### Single layers: calculated mean nearest-neighbour distance, ionisation energy, band gap and electron affinity

We report the mean nearest-neighbour distance, ionisation energy, band gap and electron affinity of 11 single layers, calculated at the WC level with SIESTA.

| crystal | mean nearest-neighbour distance (Å) | ionisation energy (eV) | band gap (eV) | electron affinity (eV) |
|---|---|---|---|---|
| Pt2SnS6 | 2.419 | 6.5 | 1.98 | 4.48 |
| ZnHgBr4 | 2.672 | 6.8 | 2.40 | 4.45 |
| MnCl2 | 2.520 | 6.2 | 1.72 | 4.44 |
| BiBr3 | 2.892 | 7.2 | 2.97 | 4.28 |
| GeSnSe4 | 2.628 | 5.8 | 0.25 | 5.56 |
| TiSn2S6 | 2.509 | 6.3 | 0.48 | 5.84 |
| BiCl3 | 2.749 | 7.8 | 3.32 | 4.52 |
| ZrTiSnS6 | 2.469 | 6.3 | 0.66 | 5.60 |
| HfSn3S8 | 2.575 | 6.6 | 0.62 | 6.00 |
| PtS2 | 2.395 | 6.5 | 1.79 | 4.69 |
| HgPbBr4 | 2.869 | 6.8 | 2.30 | 4.53 |

BiCl3 shows the highest ionisation energy in the table, at 7.8 eV, while GeSnSe4 shows the lowest, at 5.8 eV. The ionisation energy and the band gap broadly rise together: where the ionisation energy is higher, the band gap is mostly larger.

The trend does not hold for HfSn3S8 and MnCl2. Although HfSn3S8 has the higher ionisation energy (6.6 eV versus 6.2 eV), its band gap of 0.62 eV is smaller than the 1.72 eV of MnCl2. On average, the ionisation energy is 6.3 eV for the 5 crystals that contain tin and 6.9 eV for the others.